## Calculated basal-plane Drude plasma energy, bulk modulus and c-axis product of resistivity and mean free path for crystals of space group P4/mmm that contain tungsten

The 17 crystals of space group P4/mmm that contain tungsten in the table come with their basal-plane Drude plasma energy, bulk modulus and c-axis product of resistivity and mean free path. These are r2SCAN results from the unnamed code.

| crystal | basal-plane Drude plasma energy (eV) | bulk modulus (GPa) | c-axis product of resistivity and mean free path (×10⁻¹⁶ Ω m²) |
|---|---|---|---|
| TiAlW2 | 3.68 | 190 | 5.95 |
| WMoSi2Ge2 | 2.28 | 203 | 47.34 |
| NbWSi4 | 4.39 | 206 | 57.26 |
| VWSi4 | 4.01 | 210 | 30.58 |
| Ta2CuW | 4.50 | 220 | 8.30 |
| TiTaW2 | 7.87 | 229 | 4.63 |
| AlCo2W | 5.01 | 250 | 14.73 |
| Ta2PtW | 4.97 | 259 | 9.42 |
| Ta3Ru2W | 4.30 | 265 | 28.41 |
| Ta2RuW | 4.18 | 266 | 18.64 |
| Ta2IrW | 5.21 | 274 | 12.46 |
| TaW2Mo | 6.76 | 279 | 10.08 |
| NiW | 6.95 | 281 | 10.40 |
| NbW3 | 6.95 | 282 | 9.54 |
| CuIr2W | 7.90 | 282 | 8.60 |
| TiIr2W | 6.69 | 294 | 8.63 |
| AlIr2W | 5.87 | 300 | 14.45 |

Of all entries, AlIr2W has the highest bulk modulus, 300 GPa. TiAlW2 has the lowest one, 190 GPa. The basal-plane Drude plasma energy tends to follow the bulk modulus. Higher values of one mostly come with higher values of the other.

An example against the trend: Ta2IrW has a bulk modulus of 274 GPa, TiTaW2 one of 229 GPa. The basal-plane Drude plasma energy of Ta2IrW is 5.21 eV, which is lower than 7.87 eV for TiTaW2. Likewise, AlIr2W and NiW do not follow the tendency. The bulk modulus is higher for AlIr2W (300 GPa) than for NiW (281 GPa). The basal-plane Drude plasma energy of AlIr2W is nonetheless lower (5.87 eV vs. 6.95 eV). Among the entries, 3 contain silicon. Their bulk modulus averages 206 GPa, while the other crystals average 262 GPa.